Calculations with MACE-MPA-0+D3(BJ) in MACE 0.3.16 gave volume per atom and density for 12 crystals of space group I4/mmm that contain oxygen. The results are listed below. The column for mean atomic mass is not a result of the calculations. It is taken from the formula.

| crystal | volume per atom (Å³) | density (g/cm³) | mean atomic mass (u) |
|---|---|---|---|
| RbAgO | 24.547 | 4.72 | 69.78 |
| LiCuO | 11.326 | 4.23 | 28.83 |
| SrO2 | 14.404 | 4.60 | 39.87 |
| KCuO | 19.477 | 3.37 | 39.55 |
| NaCuO | 14.920 | 3.80 | 34.18 |
| Sr3Ti2O7 | 12.991 | 5.01 | 39.22 |
| La2MgO4 | 13.443 | 6.46 | 52.30 |
| Ca2SiO4 | 10.663 | 3.83 | 24.61 |
| SrLi2Ta2O7 | 12.025 | 6.62 | 47.95 |
| Gd2TeO2 | 19.329 | 8.15 | 94.82 |
| Gd2SO2 | 16.998 | 7.40 | 75.71 |
| Sr4As2O | 26.965 | 4.54 | 73.76 |

Crystals with a larger volume per atom mostly have a higher mean atomic mass as well. Compare NaCuO and SrLi2Ta2O7. For NaCuO, the volume per atom is 14.920 Å³, for SrLi2Ta2O7 it is 12.025 Å³. So the volume per atom of NaCuO is larger. But the mean atomic mass of NaCuO, 34.18 u, is lower than that of SrLi2Ta2O7, 47.95 u. Sr4As2O has the largest volume per atom in the table, 26.965 Å³. The smallest volume per atom belongs to Ca2SiO4, with 10.663 Å³.